Tabulated degree of spin polarisation near the Fermi level and elastic constant C44 for crystals of three elements

For 8 crystals of three elements, the degree of spin polarisation near the Fermi level and elastic constant C44 were calculated with PBEsol in the unnamed plane-wave code, and the results are collected in the following table.

```
crystal            degree of spin polarisation (%)  C44 (GPa)
Mn3ZnGe2 (P6/mmm)                              6.5       78.6
Fe2IrSn (F-43m)                                9.9       93.0
InFeCo2 (Heusler)                             22.2      101.6
ZnFeCo2 (Heusler)                             45.2      156.9
ZrCrN2 (P-3m1)                                46.7      160.0
Mn4Co3Pt (P4/mmm)                             77.1      129.1
Mn4FeCo3 (P4/mmm)                             80.1      155.1
Sm2TeS2 (P-3m1)                               98.7       26.5
```

The values of the elastic constant C44 extend from 26.5 GPa, obtained for Sm2TeS2, up to 160.0 GPa, obtained for ZrCrN2. When the entries are compared, no systematic connection is found between the degree of spin polarisation near the Fermi level and the elastic constant C44. Of the crystals listed, 4 contain cobalt. Their mean elastic constant C44 is 135.7 GPa, against 89.5 GPa for the others.